## Films that contain gallium: calculated band gap and electron affinity

The band gap and electron affinity shown here for 6 films that contain gallium were not measured but calculated, with LDA as implemented in GPAW. These calculations were performed on structures relaxed in advance with HSE06.

```
crystal         crystal structure    film  band gap (eV)  electron affinity (eV)
NbGaO4(001)                  P2/c  12.4 Å            2.7                   4.505
AlGa2As2P(010)               Imm2  11.9 Å            0.9                   4.452
Ga2GeTe(110)                I-42d  12.6 Å            0.5                   4.282
SrAlGaSe4(101)             P4/nbm  12.0 Å            1.8                   4.158
GaSiO3(10-11)               P-31m  10.1 Å            3.1                   4.069
RbGaSbH(11-20)               P3m1  10.9 Å            1.4                   2.778
```

Within this set of crystals, the band gap and the electron affinity showed no clear connection. Of the crystals in the table, NbGaO4(001) had the largest electron affinity, at 4.505 eV, and RbGaSbH(11-20) the smallest, at 2.778 eV.